Calculated density, effective electron mass, maximum zone-centre phonon frequency without LO shift and formation energy of crystals that contain selenium

In this example we computed the density, effective electron mass, maximum zone-centre phonon frequency without LO shift and formation energy of 10 crystals that contain selenium. Every calculation used r2SCAN and was run in GPAW.

```
crystal       structure  density (g/cm³)  electron mass (mₑ)  max. phonon at Γ, no LO shift (cm⁻¹)  formation energy (eV/atom)
Pb2SeS             P3m1             7.49               0.210                                 205.7                      -0.622
ZnSe        zinc blende             5.30               0.126                                 204.9                      -0.854
ZnCdSe2           P-4m2             5.46               0.109                                 196.3                      -0.789
ZnHgSe2            P3m1             6.78               0.042                                 208.3                      -0.530
NaMg2AlSe4        I-42m             3.26               0.225                                 360.6                      -1.334
ZnCd3Se4             Pm             5.50               0.103                                 204.6                      -0.766
Zn2TeSe            P3m1             5.51               0.132                                 209.6                      -0.679
TaCu3Se4          P-43m             6.23               1.057                                 278.6                      -0.604
GeSnSeS             R3m             5.13               0.270                                 233.7                      -0.288
ZnHgSe2           P-4m2             6.78               0.046                                 197.8                      -0.550
```

As a rule, a higher maximum zone-centre phonon frequency without LO shift went along with a larger effective electron mass in this table. The rule was a tendency, and it had exceptions. The trend breaks for ZnHgSe2 (P3m1) and ZnCdSe2. Although the maximum zone-centre phonon frequency without LO shift of ZnHgSe2 (P3m1) is higher (208.3 cm⁻¹, compared with 196.3 cm⁻¹ for ZnCdSe2), the effective electron mass of ZnHgSe2 (P3m1) is smaller (0.042 mₑ, compared with 0.109 mₑ). The maximum zone-centre phonon frequency without LO shift was highest for NaMg2AlSe4 at 360.6 cm⁻¹ and lowest for ZnCdSe2 at 196.3 cm⁻¹.